**How point defects in crystals that contain vanadium compare in maximum shift of a host atom and outward shift of the neighbours**

For 16 point defects in crystals that contain vanadium, we calculate the maximum shift of a host atom and outward shift of the neighbours with PET-OMat-S, running the calculations in UPET 0.3.1, and collect the results in the table below.

| crystal | crystal structure | defect | max. shift of a host atom (Å) | mean outward shift of neighbours (Å) |
|---|---|---|---|---|
| VMoN2 | P6_3/mmc | V-on-Mo antisite, cell of 32 atoms | 0.03 | -0.028 |
| ScV4N5 | P4/mmm | N vacancy (4-fold site), cell of 29 atoms | 0.06 | -0.056 |
| HfV2Si | Heusler | Hf-on-V antisite, cell of 32 atoms | 0.11 | 0.101 |
| ZrHfV4 | F-43m | Zr-on-V antisite, cell of 24 atoms | 0.12 | 0.112 |
| HfVO4 | Cmmm | O vacancy (next to 2 Hf and 1 V), cell of 23 atoms | 0.31 | 0.179 |
| VCoSb | half-Heusler | Co-on-V antisite, cell of 24 atoms | 0.08 | 0.078 |
| TaNbVC3 | P3m1 | V vacancy, cell of 23 atoms | 0.11 | 0.047 |
| V3Co2NiSi3 | P3m1 | Si vacancy (next to 1 Co and 3 Ni), cell of 35 atoms | 0.09 | 0.069 |
| Ti2TaVSi4 | Pmm2 | Ta-on-V antisite, cell of 32 atoms | 0.26 | 0.068 |
| Sr2VCrO6 | Fm-3m | Sr vacancy, cell of 39 atoms | 0.19 | 0.046 |
| V2Mo8Si3Ge3 | C2 | Mo vacancy (13-fold site), cell of 31 atoms | 0.24 | -0.022 |
| YVO4 | I4_1/amd | V vacancy, cell of 35 atoms | 1.80 | -0.461 |
| VClO | – | V vacancy, sheet, cell of 23 atoms | 0.29 | 0.223 |
| Na3VO4 | I-42m | O vacancy, cell of 31 atoms | 0.20 | 0.202 |
| NbVO5 | Cm | V-on-Nb antisite, cell of 28 atoms | 0.18 | -0.104 |
| VAl | WC type | Al-on-V antisite, cell of 36 atoms | 0.06 | 0.020 |

- The largest maximum shift of a host atom belongs to the V vacancy in YVO4 (1.80 Å) and the smallest to the V-on-Mo antisite in VMoN2 (0.03 Å).
- The maximum shifts of a host atom scatter without a clear trend when we order the crystals by outward shift of the neighbours.
- Split the table in two: 6 crystals contain oxygen and average a maximum shift of a host atom of 0.49 Å, and the remaining ones average 0.12 Å.